## Single layers, band gap, ionisation energy and electron affinity

For 6 single layers, band gap, ionisation energy and electron affinity were calculated with LDA in CP2K, and the table gives the results. The structures used here had been relaxed with r2SCAN+rVV10.

| crystal | band gap (eV) | ionisation energy (eV) | electron affinity (eV) |
|---|---|---|---|
| SnO | 2.970 | 5.75 | 2.8 |
| MnSb2F12 | 1.829 | 8.46 | 6.6 |
| CrCl3 | 1.584 | 6.68 | 5.1 |
| NiH2O2 | 1.121 | 2.17 | 1.1 |
| ScInTe3 | 0.440 | 5.35 | 4.9 |
| CrSBr | 0.260 | 6.02 | 5.8 |

Of all entries, MnSb2F12 has the highest ionisation energy (8.46 eV) and NiH2O2 the lowest (2.17 eV). Crystals with a higher ionisation energy mostly have a larger electron affinity as well. SnO and ScInTe3 go against this tendency. The ionisation energy of SnO is 5.75 eV and that of ScInTe3 is 5.35 eV, but the electron affinity of SnO, 2.8 eV, is smaller than that of ScInTe3, 4.9 eV.